This table holds calculated change in volume per atom, substitution energy and distance to the site's neighbours for 10 oxygen-doped crystals. The calculations used SevenNet-l3i5 and were run in SevenNet 0.13.0.

```
crystal    crystal structure                     defect  change in volume (%)  substitution energy (eV)  mean distance to neighbours (Å)
Na3Ag2Cl5               R-3m  O-doped, cell of 30 atoms                  -2.5                       2.5                           2.3850
Zr4C3N                 Pm-3m  O-doped, cell of 32 atoms                  -0.5                      -3.9                           2.4030
Zr4Hf3N7                C2/m  O-doped, cell of 28 atoms                  -0.4                      -1.4                           2.2841
ScN                 P6_3/mmc  O-doped, cell of 32 atoms                   0.0                      -3.2                           2.2230
ScInN2                  R-3m  O-doped, cell of 28 atoms                   0.1                      -2.4                           2.3625
YSc4GaN6                P2/m  O-doped, cell of 24 atoms                   0.3                      -3.3                           2.3516
Hf2HC                   R-3m  O-doped, cell of 28 atoms                   0.3                      -2.1                           2.3258
HfTi2N3                 P2/m  O-doped, cell of 24 atoms                   0.6                      -1.3                           2.2587
Al6C3N2                 R-3m  O-doped, cell of 33 atoms                   0.9                      -1.8                           2.1008
Ga6PN5                    Cm  O-doped, cell of 24 atoms                   1.8                      -1.4                           2.1107
```

Of all crystals listed, O-doped Zr4C3N has the largest distance to the site's neighbours (2.4030 Å) and O-doped Al6C3N2 the smallest (2.1008 Å). The change in volume per atom and the distance to the site's neighbours tend to move in opposite directions in this table. The tendency does not hold for O-doped YSc4GaN6 and O-doped ScN. Here O-doped YSc4GaN6 has the larger change in volume per atom, 0.3 % against 0.0 %, but a larger distance to the site's neighbours, 2.3516 Å against 2.2230 Å. O-doped ScInN2 and O-doped Zr4Hf3N7 also break the trend. The change in volume per atom is larger for O-doped ScInN2: 0.1 % against -0.4 %. The distance to the site's neighbours of O-doped ScInN2 is nevertheless larger than that of O-doped Zr4Hf3N7, at 2.3625 Å against 2.2841 Å.